Crystals of space group Imm2 that contain selenium compared by maximum zone-centre phonon frequency without LO shift, mean nearest-neighbour distance, band gap and density

The table below lists the maximum zone-centre phonon frequency without LO shift, mean nearest-neighbour distance, band gap and density of 14 crystals of space group Imm2 that contain selenium. All values were calculated with PBEsol in the unnamed plane-wave code.

| crystal | max. phonon at Γ, no LO shift (cm⁻¹) | mean nearest-neighbour distance (Å) | band gap (eV) | density (g/cm³) |
|---|---|---|---|---|
| MgBe4Se4S | 593.24 | 2.231 | 2.32 | 3.79 |
| Be4CdSe4S | 589.17 | 2.236 | 2.22 | 4.53 |
| Be4HgSe4S | 587.83 | 2.236 | 1.62 | 5.30 |
| Be4PbSe4S | 582.67 | 2.267 | 0.45 | 5.05 |
| Ga2Se3 | 275.00 | 2.383 | 0.51 | 5.12 |
| Zn5TeSe2S2 | 301.54 | 2.409 | 1.08 | 5.09 |
| Cd2HgSeS2 | 280.16 | 2.546 | 0.21 | 6.05 |
| MgCdHg3Se5 | 282.98 | 2.624 | 0.00 | 6.69 |
| Cd3Te2Se | 179.45 | 2.695 | 0.47 | 5.80 |
| Hg3Te2Se | 163.67 | 2.713 | 0.00 | 7.96 |
| Cd4HgTe4Se | 182.14 | 2.741 | 0.18 | 6.24 |
| GeSb2Te3Se | 195.22 | 2.780 | 0.00 | 6.15 |
| GeBi2Te3Se | 194.81 | 2.833 | 0.00 | 7.12 |
| MgSn2Pb2Se5 | 210.58 | 2.891 | 0.00 | 6.80 |

Averaged over the 4 crystals that contain beryllium, the band gap is 1.65 eV. Over all the others, it is 0.24 eV. The band gap and the density tend to move in opposite directions: where the band gap is larger, the density is mostly lower. Here is one case that does not fit: the band gap is 1.62 eV for Be4HgSe4S and 0.45 eV for Be4PbSe4S, while the density is 5.30 g/cm³ for Be4HgSe4S and 5.05 g/cm³ for Be4PbSe4S, so Be4HgSe4S has the higher density of the two.